## Calculated bulk modulus, maximum zone-centre phonon frequency without LO shift and lattice parameter a of crystals of the Cu3Au type that contain copper

Below are 8 crystals of the Cu3Au type that contain copper with their bulk modulus, maximum zone-centre phonon frequency without LO shift and lattice parameter a. We computed them with MACE-MPA-0, using MACE.

| crystal | bulk modulus (GPa) | max. phonon at Γ, no LO shift (cm⁻¹) | a (Å) |
|---|---|---|---|
| MnCu3 | 125 | 224.62 | 3.704 |
| Al3Cu | 91 | 307.46 | 3.914 |
| Cu3Pd | 142 | 226.25 | 3.725 |
| FeCu3 | 133 | 226.27 | 3.656 |
| TaCu3 | 128 | 163.78 | 3.821 |
| Ni3Cu | 181 | 262.10 | 3.550 |
| Cu3Ag | 117 | 206.95 | 3.787 |
| Cu3Pt | 154 | 214.27 | 3.731 |

Ni3Cu has the highest bulk modulus, at 181 GPa. Al3Cu has the lowest bulk modulus, at 91 GPa. The lattice parameter a and the bulk modulus mostly run against each other: a larger lattice parameter a usually means a lower bulk modulus. Compare Cu3Pt and MnCu3. Cu3Pt has a larger lattice parameter a (3.731 Å, against 3.704 Å for MnCu3), but a higher bulk modulus (154 GPa, against 125 GPa).